The table lists the volume per atom, formation energy, minimum optical phonon frequency and maximum zone-centre phonon frequency without LO shift of 14 crystals that contain niobium, calculated with PET-OMat-S in UPET.

| crystal | structure | volume per atom (Å³) | formation energy (eV/atom) | min. optical phonon at Γ (cm⁻¹) | max. phonon at Γ, no LO shift (cm⁻¹) |
|---|---|---|---|---|---|
| Hf3Nb4 | Fmm2 | 19.909 | 0.09 | -49.9 | 167 |
| HfNb3 | P4/mmm | 19.302 | 0.05 | 86.3 | 185 |
| Ta2NbVGe2 | P3m1 | 17.599 | 0.09 | -66.5 | 293 |
| Nb6PdPt | P4/mmm | 17.506 | -0.20 | 63.8 | 222 |
| TaNbMo3 | R3m | 16.679 | -0.13 | 163.7 | 238 |
| Ti2TaNbW4 | P2/m | 16.658 | -0.02 | 75.2 | 256 |
| Nb3AlPtMo3 | Pmm2 | 16.568 | -0.26 | 103.7 | 318 |
| Nb3Al5 | Pmmm | 16.510 | -0.34 | 136.0 | 352 |
| Nb4Zn3Ga6Si3 | Pmm2 | 15.537 | -0.24 | 78.0 | 358 |
| Nb3V3Ru2 | R3m | 15.297 | -0.18 | 133.8 | 280 |
| NbVP2 | Imm2 | 14.782 | -0.87 | 190.9 | 382 |
| HfNb5C5 | Cm | 12.595 | -0.67 | 159.5 | 684 |
| NbSi2C3 | P3m1 | 11.805 | 0.02 | 125.2 | 825 |
| Ta2NbMo2C5 | I4/mmm | 10.945 | -0.30 | 76.2 | 634 |

In most pairs, the crystal with the higher maximum zone-centre phonon frequency without LO shift has the smaller volume per atom. Ta2NbVGe2 and TaNbMo3 run against this tendency: Ta2NbVGe2 has the higher maximum zone-centre phonon frequency without LO shift (293 cm⁻¹ against 238 cm⁻¹), yet its volume per atom is larger, 17.599 Å³ against 16.679 Å³. The 3 crystals that contain carbon have a mean maximum zone-centre phonon frequency without LO shift of 714 cm⁻¹, the others one of 277 cm⁻¹. The table reports imaginary phonon frequencies as negative numbers. Where one appears, the structure is not stable in this form.